The table lists distance to the site's neighbours and change in volume per atom for 10 point defects in crystals that contain molybdenum, calculated with PET-OMat-S in UPET.

| crystal | crystal structure | defect | mean distance to neighbours (Å) | change in volume (%) |
|---|---|---|---|---|
| Zr3Ta3Mo2Si4 | Amm2 | Mn-doped, cell of 24 atoms | 3.04 | -0.42 |
| Nb2WMo | P2/m | 12.5% Sc | 2.84 | 0.67 |
| Mo | bcc | 1.85% Pb | 2.83 | 0.79 |
| TiTaW2Mo4 | R-3m | Hf-doped, cell of 32 atoms | 2.79 | 0.81 |
| WMo4 | C2/m | 6.25% Ta | 2.77 | 0.67 |
| TaWMo3P5 | P3m1 | 20% Se | 2.65 | 2.84 |
| NiMoP2 | P6_3/mmc | Mn-doped, cell of 32 atoms | 2.48 | -0.78 |
| Mo2C | Pbcn | 25% B | 2.15 | 1.22 |
| WMoO6 | P4cc | V-doped, cell of 32 atoms | 1.87 | -0.17 |
| MoB2 | P6_3/mmc | 12.5% C | 1.71 | -0.94 |

Of all entries, Mn-doped Zr3Ta3Mo2Si4 shows the largest distance to the site's neighbours (3.04 Å) and MoB2 with 12.5% C the smallest (1.71 Å). Sorting by change in volume per atom gives no recognisable pattern in distance to the site's neighbours. Averaged over the 3 crystals that contain tantalum, distance to the site's neighbours is 2.83 Å. Over the remaining crystals it is 2.38 Å.